## Crystals of space group C2/m: calculated band gap and formation energy

The band gap and formation energy shown here for 6 crystals of space group C2/m were obtained by calculation, with r2SCAN as the method and VASP as the program.

```
crystal	band gap (eV)	formation energy (eV/atom)
BiSbTe3	0.000	-0.02
Ge3SnTe4	0.196	-0.06
Hf4ZnPt	0.000	-0.52
Ti4Ta3VC8	0.000	-0.91
ThCN	1.607	-1.22
Al2Ga2GeO8	3.758	-2.54
```

There is an inverse tendency here: a larger band gap usually comes with a lower formation energy. One exception is Ge3SnTe4 compared with Ti4Ta3VC8. Although the band gap of Ge3SnTe4 is larger, at 0.196 eV against 0.000 eV, its formation energy of -0.06 eV/atom is higher than the -0.91 eV/atom of Ti4Ta3VC8.